The table below lists change in volume per atom and distance to the site's neighbours for 12 point defects in crystals that contain oxygen, calculated with MACE-MPA-0 in MACE 0.3.16.

| crystal | crystal structure | defect | change in volume (%) | mean distance to neighbours (Å) |
|---|---|---|---|---|
| CeO2 | fluorite | F-doped, cell of 24 atoms | 1.066 | 2.44 |
| TiO2 | Fd-3m | 25% Yb | 15.403 | 2.17 |
| Ba2SnO4 | I4/mmm | S-doped, cell of 35 atoms | 4.497 | 2.43 |
| SiO2 | I-42d | 6.25% Li | −0.241 | 1.84 |
| SrTiO3 | I4/mcm | Cl-doped, cell of 40 atoms | 3.773 | 2.31 |
| WO3 | P6/mmm | 16.7% Mn | −1.986 | 1.91 |
| K2TaNbO6 | Fm-3m | Ru-doped, cell of 40 atoms | −0.518 | 2.00 |
| Ca3SiO | Imma | S-doped, cell of 30 atoms | 4.377 | 2.63 |
| SiGeN2O | Cm | Al-doped, cell of 35 atoms | −0.103 | 1.83 |
| TiZnO3 | R-3 | In-doped, cell of 40 atoms | 1.169 | 2.18 |
| Ti3SiO8 | P-4m2 | N-doped, cell of 24 atoms | −6.481 | 1.82 |
| CoPdO2 | R-3m | Cl-doped, cell of 28 atoms | 4.261 | 2.18 |

TiO2 with 25% Yb has the largest change in volume per atom, 15.403 %, and N-doped Ti3SiO8 the smallest, −6.481 %. The table shows a tendency for distance to the site's neighbours to be larger where change in volume per atom is larger. Compare TiO2 with 25% Yb and F-doped CeO2: TiO2 with 25% Yb has the larger change in volume per atom (15.403 %, 1.066 %), yet its distance to the site's neighbours of 2.17 Å is smaller than that of F-doped CeO2, 2.44 Å.